### Crystals of space group Pmm2: minimum optical phonon frequency and maximum zone-centre phonon frequency without LO shift

Using UPET with PET-OMAD-S, the minimum optical phonon frequency and maximum zone-centre phonon frequency without LO shift were calculated for 7 crystals of space group Pmm2. The table below shows what came out. We should keep in mind that the mean atomic mass is not a calculated result. It is simply read off from the formula.

```
crystal    min. optical phonon at Γ (cm⁻¹)  max. phonon at Γ, no LO shift (cm⁻¹)  mean atomic mass (u)
Al8SbAs6P                             72.8                                393.48                    51
W3MoO12                             -136.8                               1012.48                    52
Ga8SbAs6P                             63.9                                335.26                    73
In8SbAs6P                             43.9                                296.38                    95
Lu2Al3In3                             66.5                                238.05                    97
CdAg5Pb2                              36.3                                151.53                   133
AgPtW2                                56.7                                209.96                   168
```

The maximum zone-centre phonon frequency without LO shift spans a range from 151.53 cm⁻¹ for CdAg5Pb2 up to 1012.48 cm⁻¹ for W3MoO12. These are the lowest and highest values in the table. In this table, a higher mean atomic mass mostly comes with a lower maximum zone-centre phonon frequency without LO shift. We should read this as a tendency, since not every pair of crystals follows it. W3MoO12 does not follow this pattern. Its mean atomic mass of 52 u is higher than the 51 u of Al8SbAs6P, yet its maximum zone-centre phonon frequency without LO shift, 1012.48 cm⁻¹, is higher than that of Al8SbAs6P (393.48 cm⁻¹). A simple series shows a clear trend. In Al8SbAs6P 393.48 cm⁻¹, Ga8SbAs6P 335.26 cm⁻¹, In8SbAs6P 296.38 cm⁻¹, one element is replaced by the next one down its group, and each replacement lowers the maximum zone-centre phonon frequency without LO shift. In this table, a negative phonon frequency is how an imaginary frequency is written. An imaginary frequency tells us that the structure is not stable in this form.